Calculations with MACE-MPA-0 in MACE yield the minimum optical phonon frequency and shear modulus of the 14 crystals of space group Amm2 in the table.

| crystal | min. optical phonon at Γ (cm⁻¹) | shear modulus (GPa) |
|---|---|---|
| W3MoC4 | 141 | 227.43 |
| WMo5C6 | 127 | 163.58 |
| ScNb2VB4 | 179 | 145.79 |
| Ta2WCN2 | 103 | 131.95 |
| Fe3Co2Ni7 | 111 | 98.20 |
| Mn5Ir2Mo | 72 | 77.65 |
| Ti2Co5Ir | 92 | 71.76 |
| PtRu3Si2Ge2 | 64 | 69.73 |
| YbZrSi2 | 124 | 60.30 |
| TiAl4Co | 90 | 57.72 |
| Hf3Ti3Al2Ni | 71 | 54.77 |
| Hf3Ti3Al2Au | 57 | 40.75 |
| Al4SbAs3 | 61 | 30.52 |
| Ag3Au3Sn2 | 31 | 12.14 |

In the table, the highest minimum optical phonon frequency belongs to ScNb2VB4 (179 cm⁻¹) and the lowest minimum optical phonon frequency to Ag3Au3Sn2 (31 cm⁻¹). As a tendency, crystals whose minimum optical phonon frequency is higher also have a higher shear modulus. The tendency does not hold for YbZrSi2 and Mn5Ir2Mo: the minimum optical phonon frequency of YbZrSi2 is higher (124 cm⁻¹ against 72 cm⁻¹), but its shear modulus, 60.30 GPa, is lower than that of Mn5Ir2Mo, 77.65 GPa. The 3 crystals that contain carbon have a mean minimum optical phonon frequency of 124 cm⁻¹, the others one of 87 cm⁻¹.